## Calculated band gaps of crystals of space group R-3m that contain nitrogen

Calculations with HSEsol in VASP gave the band gaps of 11 crystals of space group R-3m that contain nitrogen, which the table reports. The structures used here come from a prior relaxation with PBEsol. Unlike the other columns, the mean atomic mass comes directly from the formula.

| crystal | band gap (eV) | mean atomic mass (u) |
|---|---|---|
| TiCdN2 | 1.77 | 47.07 |
| YScIn2N4 | 3.03 | 52.44 |
| ScGaN2 | 2.58 | 35.67 |
| MgSiN2 | 5.69 | 20.10 |
| Y2GaIn2N5 | 2.31 | 54.72 |
| Li5NCl2 | 3.00 | 14.95 |
| Sc3In2N5 | 2.25 | 43.45 |
| ScAlN2 | 1.50 | 24.99 |
| Sc3AlN4 | 1.16 | 27.23 |
| Y2AlIn2N5 | 2.47 | 50.45 |
| Sc3Al2N5 | 1.45 | 25.89 |

In this set, the band gap does not follow the mean atomic mass in any clear way. A mean band gap of 1.65 eV is found for the 4 crystals that contain aluminium, compared with 2.95 eV for the rest.